# Effective electron mass and minimum direct gap of sheets that contain selenium

For each of 9 sheets that contain selenium, the table gives the effective electron mass and minimum direct gap as calculated with r2SCAN in VASP. The crystal structures had been relaxed beforehand with PBE+D3(BJ).

\begin{tabular}{lrrr}
\hline
crystal & form & electron mass (mₑ) & minimum direct gap (eV) \\
\hline
MoSe2 & single layer & 0.56 & 1.66 \\
WMoSe4 & 2 layers & 0.67 & 1.45 \\
As2Se3 & 3 layers & 0.73 & 1.39 \\
ZrSe2 & 2 layers & 0.38 & 1.36 \\
MgIn2Se4 & single layer & 0.19 & 1.28 \\
SnSe2 & 2 layers & 0.31 & 1.22 \\
Bi2Sb4Te6Se3 & single layer & 0.12 & 1.21 \\
SnSeS & 4 layers & 0.36 & 1.13 \\
BiSb3Te2Se4 & 2 layers & 0.11 & 0.70 \\
\hline
\end{tabular}

Where the effective electron mass is larger, the minimum direct gap is mostly larger too. For As2Se3 and MoSe2 the order is different: As2Se3 has the larger effective electron mass (0.73 mₑ versus 0.56 mₑ), while its minimum direct gap (1.39 eV) is smaller than that of MoSe2 (1.66 eV).